Listed here are 16 crystals that contain iridium with their mean nearest-neighbour distances. The values were calculated with PBEsol, using VASP. The mean atomic mass requires no calculation beyond the formula itself.

| crystal | structure | mean atomic mass (u) | mean nearest-neighbour distance (Å) |
|---|---|---|---|
| TaNbIr6 | P-6m2 | 178 | 2.724 |
| Ir3Mo | Cu3Au type | 168 | 2.722 |
| NaYAg5Ir5 | Cmm2 | 134 | 2.642 |
| CuIr | P3m1 | 128 | 2.573 |
| Ir4SiGe3 | Pm | 127 | 2.458 |
| Co2PtIr | C2/m | 126 | 2.576 |
| IrRu3 | Cu3Au type | 124 | 2.674 |
| MnIr | CsCl type | 124 | 2.597 |
| Pd2Ir2Si3Ge | Pm | 94 | 2.421 |
| Ni2Cu2Ir | R-3m | 87 | 2.497 |
| Al2CuIr | P4/mmm | 77 | 2.568 |
| NiIrSi2 | Pm | 77 | 2.331 |
| TiIrSi2 | P2_1/m | 74 | 2.426 |
| IrF3 | R-3c | 62 | 2.011 |
| TaVIr2O8 | Cmm2 | 62 | 1.927 |
| Ni6IrRuSi8 | Pm | 54 | 2.298 |

- In this table the largest mean nearest-neighbour distance belongs to TaNbIr6 (2.724 Å) and the smallest to TaVIr2O8 (1.927 Å).
- On the whole, the mean nearest-neighbour distance is larger where the mean atomic mass is higher.
- The tendency does not hold for CuIr and IrRu3. With a mean atomic mass of 128 u, CuIr exceeds IrRu3 (124 u), while its mean nearest-neighbour distance of 2.573 Å is smaller than the 2.674 Å of IrRu3.
- Ir4SiGe3 and MnIr also depart from the tendency: Ir4SiGe3 has the higher mean atomic mass (127 u against 124 u), yet its mean nearest-neighbour distance of 2.458 Å is smaller than the 2.597 Å of MnIr.